Data on crystals of space group Immm that contain oxygen: volume per atom and formation energy

The table below gives the volume per atom and formation energy of 10 crystals of space group Immm that contain oxygen, calculated with SevenNet-l3i5 in SevenNet. The mean atomic mass requires no calculation, being determined by the formula.

\begin{tabular}{lrrr}
\hline
crystal & volume per atom (Å³) & formation energy (eV/atom) & mean atomic mass (u) \\
\hline
Hf3SiO8 & 11.48 & -3.2066 & 57.63 \\
Ti3GeO8 & 10.46 & -2.6529 & 28.69 \\
TiSi3O8 & 8.62 & -2.6506 & 21.68 \\
Si3GeO8 & 8.40 & -2.3451 & 23.74 \\
Sc3Ti2N3O4 & 11.32 & -2.2160 & 28.05 \\
Sc3Hf2N3O4 & 13.17 & -2.1964 & 49.82 \\
Mg2CdO3 & 11.09 & -2.0698 & 34.84 \\
Sc3Zr2N3O4 & 13.60 & -2.0380 & 35.28 \\
HfGe3O8 & 10.53 & -2.0270 & 43.70 \\
TiGe3O8 & 9.99 & -1.9416 & 32.81 \\
\hline
\end{tabular}

The largest volume per atom in the table belongs to Sc3Zr2N3O4, at 13.60 Å³, and the smallest to Si3GeO8, at 8.40 Å³. On the whole, a larger volume per atom goes with a higher mean atomic mass. The tendency does not hold for Sc3Ti2N3O4 and HfGe3O8. Here the crystal with the larger volume per atom, Sc3Ti2N3O4 (11.32 Å³ against 10.53 Å³), has the lower mean atomic mass (28.05 u against 43.70 u). Averaged over the 3 crystals that contain scandium, the volume per atom is 12.70 Å³. For the others the mean is 10.08 Å³. Replacing one element by the next in its group does not move the volume per atom consistently one way: Sc3Ti2N3O4 11.32 Å³, Sc3Zr2N3O4 13.60 Å³, Sc3Hf2N3O4 13.17 Å³.